Minimum direct gaps of crystals of two elements

For 14 crystals of two elements, the minimum direct gaps were calculated with r2SCAN+rVV10 using VASP, and the results are collected below. The crystal structures were relaxed with PBE before these calculations. The mean atomic mass needs no calculation, since the formula alone fixes it.

| crystal | structure | mean atomic mass (u) | minimum direct gap (eV) |
|---|---|---|---|
| SiSn | P-6m2 | 73.40 | 0.30 |
| CrF2 | P4_2/mnm | 30.00 | 0.70 |
| Si7Ge5 | P3m1 | 46.65 | 0.99 |
| MnS | NiAs type | 43.50 | 1.15 |
| Nb2O5 | I4/mmm | 37.97 | 1.40 |
| WO3 | ReO3 type | 57.96 | 2.01 |
| Y2O3 | R-3m | 45.16 | 2.15 |
| TiO2 | P2_1/c | 26.62 | 2.73 |
| BP | zinc blende | 20.89 | 3.62 |
| ZrO2 | P2_1/c | 41.07 | 4.14 |
| ZrO2 | P4_2/nmc | 41.07 | 4.69 |
| SiO2 | Fd-3m | 20.03 | 5.81 |
| SiO2 | P6_222 | 20.03 | 6.11 |
| CO2 | R32 | 14.67 | 6.60 |

As a rule, the mean atomic mass goes down as the minimum direct gap goes up, though not in every case. Y2O3 and CrF2 go against this: Y2O3 has a minimum direct gap of 2.15 eV and CrF2 one of 0.70 eV, but the mean atomic mass is 45.16 u for Y2O3 and 30.00 u for CrF2, so that of Y2O3 is higher. ZrO2 (P4_2/nmc) and TiO2 are a further exception. ZrO2 (P4_2/nmc) has the larger minimum direct gap (4.69 eV against 2.73 eV), yet its mean atomic mass is higher (41.07 u against 26.62 u).